Density of states near the Fermi level and net spin moment per atom for a set of films with (001) faces

Data: density of states near the Fermi level and net spin moment per atom of 8 films with (001) faces, each value calculated in the unnamed code with HSE06. Before these calculations, the structures were relaxed with PBEsol.

| crystal | crystal structure | film | DOS within 0.2 eV of the Fermi level (states/eV per atom) | net moment per atom (μB) |
|---|---|---|---|---|
| Ti2Co(001) | I4/mmm | 9.5 Å | 0.47 | 0.52 |
| ZrTiCo(001) | – | 10 Å, Zr at the surface | 0.52 | 0.62 |
| TiNbCo(001) | – | 10 Å, Nb at the surface | 0.51 | 0.92 |
| Al3Fe4(001) | – | 10 Å, Al at the surface | 0.28 | 1.42 |
| AlGa2Fe4(001) | – | 10 Å, Ga at the surface | 0.26 | 1.46 |
| AlIn2Fe4(001) | – | 10 Å, In at the surface | 0.40 | 1.54 |
| AlFe4Si2(001) | – | 10 Å, Si at the surface | 0.23 | 1.55 |
| Gd10Y5Au3Te12(001) | – | 9 Å, Gd at the surface | 0.34 | 2.51 |

In most cases, a crystal whose net spin moment per atom is larger has a lower density of states near the Fermi level. An exception: AlIn2Fe4(001), with a larger net spin moment per atom than Al3Fe4(001) (1.54 μB against 1.42 μB), has a density of states near the Fermi level of 0.40 states/eV per atom, which is higher than the 0.28 states/eV per atom of Al3Fe4(001).

The largest net spin moment per atom belongs to Gd10Y5Au3Te12(001) (2.51 μB), the smallest net spin moment per atom to Ti2Co(001) (0.52 μB). Averaged over the 3 crystals that contain titanium, the net spin moment per atom is 0.69 μB. Averaged over the others, it is 1.70 μB.